For 12 films with (001) faces, the surface energy, ionisation energy, minimum direct gap and mean nearest-neighbour distance were calculated in SIESTA with LDA. The results are tabulated here.

| crystal | crystal structure | film | surface energy (J/m²) | ionisation energy (eV) | minimum direct gap (eV) | mean nearest-neighbour distance (Å) |
|---|---|---|---|---|---|---|
| Li2TiF6(001) | P4_2/mnm | 8.9 Å | 0.48 | 8.3 | 4.8 | 1.865 |
| MgF2(001) | rutile | 13.8 Å | 1.39 | 7.7 | 6.2 | 1.934 |
| ZrTiO4(001) | I4_1/a | 5.2 Å | 1.40 | 7.5 | 3.2 | 1.869 |
| SrF2(001) | Pnma | 7.4 Å | 0.85 | 7.3 | 7.0 | 2.361 |
| CaSO4(001) | Cmcm | 14.0 Å | 0.57 | 7.2 | 6.5 | 1.621 |
| SrWO4(001) | I4_1/a | 5.9 Å | 0.63 | 7.0 | 4.3 | 1.897 |
| MgGeO3(001) | Pnma | 9.9 Å | 1.68 | 7.0 | 1.8 | 1.902 |
| NbInO4(001) | P2/c | 10.3 Å | 1.59 | 6.9 | 2.5 | 1.929 |
| TiO2(001) | Pbcn | 7.3 Å | 1.66 | 6.8 | 2.1 | 1.843 |
| MgO(001) | rock salt | 12.6 Å | 1.27 | 5.4 | 4.1 | 2.084 |
| HfSO(001) | P2_13 | 11.3 Å | 1.93 | 5.2 | 2.1 | 2.145 |
| PbS(001) | rock salt | 8.8 Å | 0.45 | 4.5 | 0.9 | 2.858 |

In most cases, the minimum direct gap is larger where the ionisation energy is higher. One case against the trend: for MgGeO3(001) the ionisation energy is 7.0 eV and the minimum direct gap is 1.8 eV, for MgO(001) the ionisation energy is 5.4 eV and the minimum direct gap is 4.1 eV. The higher ionisation energy here comes with the smaller minimum direct gap. Likewise, Li2TiF6(001) has a higher ionisation energy than SrF2(001) (8.3 eV, 7.3 eV), and still its minimum direct gap of 4.8 eV is smaller than the 7.0 eV found for SrF2(001).